Calculated values only: Young's modulus and elastic constant C12 of 6 crystals of space group P6/mmm, obtained with the unnamed code at the r2SCAN level.

```
crystal   Young's modulus (GPa)  C12 (GPa)
WO3                         304      96.14
ThRu3B2                     286     178.77
ZrHfBe10                    285      84.64
ZrBe5                       276      83.16
ThAg2                        98      74.94
NaHg2                        32      31.75
```

Sorting by Young's modulus puts the crystals roughly, but not strictly, in order of rising elastic constant C12. Not every pair fits. WO3 has 304 GPa for the Young's modulus and ThRu3B2 has 286 GPa, but the elastic constant C12 of WO3 (96.14 GPa) is lower than that of ThRu3B2 (178.77 GPa). The Young's modulus hardly separates ThRu3B2 (286 GPa) from ZrHfBe10 (285 GPa), yet the elastic constant C12 does: 178.77 GPa against 84.64 GPa.